### The mean nearest-neighbour distance and band gap of crystals that contain zinc

For this comparison I took 12 crystals that contain zinc and calculated their mean nearest-neighbour distance and band gap with r2SCAN, using VASP 6.6.1.

```json
[
  {"crystal": "MgZnSiGeO6", "structure": "Cc", "mean nearest-neighbour distance (Å)": 1.74, "band gap (eV)": 3.81},
  {"crystal": "ZnGe2SnO7", "structure": "C2", "mean nearest-neighbour distance (Å)": 1.80, "band gap (eV)": 2.85},
  {"crystal": "La2TiZnO6", "structure": "R-3", "mean nearest-neighbour distance (Å)": 2.06, "band gap (eV)": 3.47},
  {"crystal": "Mg2ZnSnO4", "structure": "Cmmm", "mean nearest-neighbour distance (Å)": 2.19, "band gap (eV)": 0.22},
  {"crystal": "ZnCdO2", "structure": "R-3m", "mean nearest-neighbour distance (Å)": 2.23, "band gap (eV)": 0.48},
  {"crystal": "Zn3BeSe4", "structure": "P-43m", "mean nearest-neighbour distance (Å)": 2.34, "band gap (eV)": 2.48},
  {"crystal": "Zn4CdS5", "structure": "P3m1", "mean nearest-neighbour distance (Å)": 2.35, "band gap (eV)": 1.95},
  {"crystal": "Zn4Se3S", "structure": "Amm2", "mean nearest-neighbour distance (Å)": 2.39, "band gap (eV)": 1.94},
  {"crystal": "Zn2GeSnAs4", "structure": "I-4", "mean nearest-neighbour distance (Å)": 2.47, "band gap (eV)": 0.46},
  {"crystal": "Zn3Te2S", "structure": "P3m1", "mean nearest-neighbour distance (Å)": 2.49, "band gap (eV)": 0.85},
  {"crystal": "SrCaZn4P4", "structure": "C2/m", "mean nearest-neighbour distance (Å)": 2.54, "band gap (eV)": 1.10},
  {"crystal": "ZnSnS2", "structure": "Pmmm", "mean nearest-neighbour distance (Å)": 2.62, "band gap (eV)": 0.00}
]
```

The mean nearest-neighbour distances range from 1.74 Å for MgZnSiGeO6 up to 2.62 Å for ZnSnS2. The band gap and the mean nearest-neighbour distance largely move against each other: the larger the one, the smaller the other, as a rule. The rule does not hold for Zn4Se3S compared with Mg2ZnSnO4. Its band gap is larger (1.94 eV versus 0.22 eV), but its mean nearest-neighbour distance is larger (2.39 Å versus 2.19 Å).